## Computed c-axis phonon-limited hole mobility at 300 K and density of crystals that contain selenium

The table summarizes the c-axis phonon-limited hole mobility at 300 K and density computed for 16 crystals that contain selenium, using the r2SCAN method as implemented in VASP. For the mobility, the bands were fitted to HSE06 in VASP, and the electron–phonon couplings come from a GGA in Quantum ESPRESSO.

```
crystal            c-axis phonon-limited hole mobility at 300 K (cm²/(V s))  density (g/cm³)
Be2TeSe (P-4m2)                                                      387.33              4.7
YAgSe2 (P3m1)                                                         41.59              5.6
Cd3Se2S (P3m1)                                                        14.04              5.3
Zn2BeSeS2 (I-4m2)                                                     65.65              4.2
Be2SeS (P-4m2)                                                       197.31              3.4
Zn2BeSeS2 (P3m1)                                                       6.87              4.1
ZnBeSe2 (I-42d)                                                       86.27              4.9
AlPSe4 (I-4)                                                          20.51              3.9
MgSe (NiAs type)                                                      10.45              4.2
Zn2CdSeS2 (P3m1)                                                       9.74              4.8
B2SeC (I-42d)                                                        929.84              4.7
Mg2SeS (R-3m)                                                          6.00              3.5
Zn3Se2S (P3m1)                                                        23.94              4.9
Zn2CdSeS2 (I-4m2)                                                     39.52              4.8
SrAg2Se2 (P-3m1)                                                      30.57              6.2
MgCdSe2 (P-4m2)                                                       23.17              4.4
```

The c-axis phonon-limited hole mobilities at 300 K range from 6.00 cm²/(V s) for Mg2SeS to 929.84 cm²/(V s) for B2SeC. A clear connection between density and c-axis phonon-limited hole mobility at 300 K cannot be established from these data.